**Calculated band gap and mean nearest-neighbour distance of films with (001) faces that contain oxygen**

For 9 films with (001) faces that contain oxygen, the band gap and mean nearest-neighbour distance were calculated in the unnamed code at the PBEsol level and are listed in the table.

| crystal | crystal structure | film | band gap (eV) | mean nearest-neighbour distance (Å) |
|---|---|---|---|---|
| WPbO4(001) | I4_1/a | 9.0 Å | 3.053 | 1.9126 |
| ScVO4(001) | I4_1/a | 5.3 Å | 2.962 | 1.7710 |
| AlWO4(001) | P2_1/c | 10.0 Å | 0.000 | 1.8599 |
| Sr2CrO4(001) | I4/mmm | 6.3 Å | 0.000 | 2.1044 |
| HfO2(001) | rutile | 9.6 Å | 4.001 | 1.9669 |
| LiNbO3(001) | C2/c | 4.9 Å | 2.944 | 1.8508 |
| KAgSiO3(001) | C2/c | 10.0 Å | 2.146 | 1.8597 |
| AuO(001) | C2/c | 5.1 Å | 0.200 | 1.9465 |
| LuGaO3(001) | C2/m | 17.9 Å | 1.662 | 1.9019 |

In this set, the mean nearest-neighbour distance does not follow the band gap in any clear way. Sr2CrO4(001) has the largest mean nearest-neighbour distance, at 2.1044 Å. ScVO4(001) has the smallest, at 1.7710 Å.